For 6 crystals of space group I4/mmm, the formation energy, effective hole mass and volume per atom below were calculated with PBEsol using the unnamed code.

| crystal | formation energy (eV/atom) | hole mass (mₑ) | volume per atom (Å³) |
|---|---|---|---|
| HgPb2Cl6 | −0.841 | 0.53 | 26.72 |
| Cd3Cl4F2 | −1.345 | 0.81 | 26.82 |
| Th2SeN2 | −1.953 | 0.39 | 19.81 |
| La2Ag2Si3O10 | −2.443 | 1.89 | 10.94 |
| Al2TlAgF8 | −2.774 | 1.21 | 13.40 |
| Na2La2Si3O10 | −2.816 | 1.29 | 10.69 |

Crystals with a larger volume per atom mostly have a higher formation energy. Cd3Cl4F2 is an exception: its volume per atom is larger than that of HgPb2Cl6 (26.82 Å³ against 26.72 Å³), yet its formation energy is lower (−1.345 eV/atom against −0.841 eV/atom). The largest volume per atom belongs to Cd3Cl4F2 (26.82 Å³), the smallest volume per atom to Na2La2Si3O10 (10.69 Å³).